For 9 crystals that contain oxygen I calculated the minimum direct gaps with RPBE+D3, running the calculations in GPAW. The results are in the table that follows. The crystal structures used here had already been relaxed with PBEsol. The column for mean atomic mass needs no calculation. It follows from the formula of each crystal.

```
crystal  structure  mean atomic mass (u)  minimum direct gap (eV)
BeO       P4_2/mnm                 12.51                      7.4
SiCO4         P2_1                 17.35                      6.5
Al2O3         R-3c                 20.39                      6.1
GeCO4         P2_1                 24.77                      4.0
AlGa3O6         Cm                 33.21                      2.7
MgZnO2        P3m1                 30.42                      1.9
Ba3SeO2     I4/mmm                 87.16                      1.9
CaZn5O6         R3                 38.58                      1.3
MgZn5O6         R3                 37.27                      1.3
```

Crystals with a larger minimum direct gap mostly have a lower mean atomic mass. The tendency does not hold for Ba3SeO2 and MgZn5O6. The minimum direct gap of Ba3SeO2 is 1.9 eV and that of MgZn5O6 is 1.3 eV, but the mean atomic mass of Ba3SeO2, 87.16 u, is higher than the 37.27 u of MgZn5O6. The 3 crystals that contain zinc have a mean minimum direct gap of 1.5 eV, the others one of 4.8 eV.